Computed data for crystals that contain ruthenium: formation energy, density and volume per atom

Listed below are the formation energy, density and volume per atom of 8 crystals that contain ruthenium. All values were calculated with PBE in the unnamed plane-wave code. Volumes from PBE are typically slightly larger than measured ones, which makes the densities slightly too low. Not all of these crystals are necessarily accessible in practice. Some exist only on paper, and the calculations do not settle this.

| crystal | structure | formation energy (eV/atom) | density (g/cm³) | volume per atom (Å³) |
|---|---|---|---|---|
| Li4Co3RuO8 | R-3m | -1.39 | 5.2 | 8.63 |
| CoNiRu2Si8 | R3m | -0.35 | 5.3 | 14.09 |
| Ba3LiRu2O9 | P6_3/mmc | -1.92 | 6.0 | 14.04 |
| Ni3RuSi8 | Pm-3m | -0.38 | 5.0 | 13.83 |
| Al6CoRh3Ru2 | Pmmm | -0.88 | 7.7 | 13.23 |
| PdRuSi2 | P2_1/m | -0.60 | 7.7 | 14.26 |
| Al4CuRu | P4/nmm | -0.26 | 4.5 | 16.58 |
| TiRuW2O8 | Pm | -1.95 | 8.0 | 11.10 |

- In general, the volume per atom is larger for crystals whose formation energy is higher.
- Compared with Ba3LiRu2O9, Al6CoRh3Ru2 has the higher formation energy (-0.88 eV/atom against -1.92 eV/atom), yet its volume per atom is smaller, at 13.23 Å³ against 14.04 Å³.
- Al4CuRu has the largest volume per atom in the table (16.58 Å³), and Li4Co3RuO8 has the smallest volume per atom (8.63 Å³).
- For the 3 crystals that contain oxygen, the mean volume per atom is 11.26 Å³, compared with 14.40 Å³ for the rest.